# On the minimum direct gaps of crystals that contain gallium

The following table gathers calculated minimum direct gaps for 10 crystals that contain gallium. The calculations were performed in VASP at the G0W0@PBE level. The calculations start from structures that had been relaxed with PBEsol. Unlike the other columns, the mean atomic mass is fixed by the formula alone and was not calculated.

```
crystal     structure  minimum direct gap (eV)  mean atomic mass (u)
YGaCu2O4        P-3m1                     2.21                 43.71
AlGaAsP          P3m1                     1.95                 50.65
Sc2GaN3          P3m1                     3.36                 33.61
GaInN2           R-3m                     1.23                 53.14
Ga4SbAs2P       P-42m                     0.75                 72.68
AlGaIn2S6          Cm                     2.50                 51.87
AlGaIn2Te6         P1                     1.30                109.19
AlGaInP3         Imm2                     2.28                 50.74
Ga3AlAs4           Cm                     1.57                 66.98
YGa2N3           P3m1                     2.25                 45.06
```

In most cases, the crystal with the larger minimum direct gap of a given pair is the one with the lower mean atomic mass. Compare AlGaIn2S6 with YGaCu2O4. With 2.50 eV against 2.21 eV, AlGaIn2S6 has a larger minimum direct gap, yet its mean atomic mass of 51.87 u is higher than the 43.71 u of YGaCu2O4. The minimum direct gap is largest for Sc2GaN3, with 3.36 eV, and smallest for Ga4SbAs2P, with 0.75 eV. For the other crystals the mean minimum direct gap is 2.16 eV, while for the 3 that contain arsenic it is 1.42 eV.